For 9 crystals that contain cadmium, we calculated the mean nearest-neighbour distance and density with Stillinger-Weber, running LAMMPS 22 Jul 2025. Here is what came out.

| crystal | mean nearest-neighbour distance (Å) | density (g/cm³) |
|---|---|---|
| Cd4Se3S (P-4m2) | 2.589 | 5.5 |
| ZnCd3SeS3 (Amm2) | 2.454 | 4.9 |
| ZnCd3Se2S2 (Cmm2) | 2.473 | 5.2 |
| CdZnS2 (P3m1) | 2.385 | 4.5 |
| Zn4CdS5 (R3m) | 2.350 | 4.3 |
| Zn5Cd3Se3S5 (Cm) | 2.411 | 4.8 |
| ZnCd4Se2S3 (Imm2) | 2.484 | 5.1 |
| Cd4Hg4SeS7 (Pm) | 2.535 | 6.4 |
| ZnCd2Te2S (P3m1) | 2.601 | 5.5 |

Where the mean nearest-neighbour distance is larger, the density is usually higher too. The trend does not hold for ZnCd2Te2S compared with Cd4Hg4SeS7. With 2.601 Å against 2.535 Å, ZnCd2Te2S has the larger mean nearest-neighbour distance, but its density of 5.5 g/cm³ is lower than that of Cd4Hg4SeS7, which is 6.4 g/cm³.